### Crystals that contain tellurium: maximum zone-centre phonon frequency without LO shift, density, minimum optical phonon frequency and effective electron mass

For 9 crystals that contain tellurium, we collect here the maximum zone-centre phonon frequency without LO shift, density, minimum optical phonon frequency and effective electron mass as obtained from LDA calculations carried out in GPAW.

| crystal | structure | max. phonon at Γ, no LO shift (cm⁻¹) | density (g/cm³) | min. optical phonon at Γ (cm⁻¹) | electron mass (mₑ) |
|---|---|---|---|---|---|
| CdTe | wurtzite | 151.3 | 6.112 | 28 | 0.06 |
| Mg3Te2Se | P3m1 | 308.9 | 3.785 | 32 | 0.19 |
| Na2Ca3Te4 | P-43m | 233.6 | 3.234 | 36 | 0.30 |
| Na2Cd3Te4 | P-43m | 236.4 | 5.182 | 38 | 0.09 |
| Rb2Te | P6_3/mmc | 116.1 | 4.334 | 42 | 0.21 |
| Na2Mg3Te4 | P-43m | 282.1 | 3.630 | 53 | 0.18 |
| Na2Zn3Te4 | P-43m | 282.5 | 4.936 | 55 | 0.09 |
| GePbTeSe | R3m | 156.0 | 7.649 | 57 | 0.14 |
| ZnBeTeSe | P3m1 | 523.0 | 5.452 | 60 | 0.15 |

Crystals with a higher density tend to have a smaller effective electron mass. Not every pair follows this pattern. Although Rb2Te has a higher density than Na2Mg3Te4, 4.334 g/cm³ versus 3.630 g/cm³, its effective electron mass of 0.21 mₑ is larger than that of Na2Mg3Te4, which is 0.18 mₑ. The largest effective electron mass in the table belongs to Na2Ca3Te4 (0.30 mₑ), and the smallest to CdTe (0.06 mₑ).